Below, 9 sheets that contain tungsten are listed together with their minimum direct gap, mean nearest-neighbour distance and energy above the bulk, which were obtained from rev-vdW-DF2 calculations in CP2K.

```
crystal	form	minimum direct gap (eV)	mean nearest-neighbour distance (Å)	energy above the bulk (J/m²)
WMoS4	2 layers	1.70	2.4103	0.49
W2SeS3	single layer	1.85	2.4339	0.43
WS2	5 layers	1.65	2.4187	0.43
WMoSe2S2	2 layers	1.19	2.4596	0.41
WMoO6	2 layers	1.39	1.7841	0.40
WSeS	3 layers	1.47	2.4597	0.39
WSe2	4 layers	1.52	2.5525	0.38
WTe2	3 layers	0.96	2.7574	0.38
W2Te3S	2 layers	0.97	2.5812	0.34
```

Of all entries, W2SeS3 has the largest minimum direct gap, at 1.85 eV, while WTe2 has the smallest, at 0.96 eV. Crystals with a higher energy above the bulk tend to have a larger minimum direct gap as well. An exception is found in WMoSe2S2 and WSe2: the energy above the bulk of WMoSe2S2 is higher (0.41 J/m² against 0.38 J/m²), yet its minimum direct gap is smaller (1.19 eV against 1.52 eV).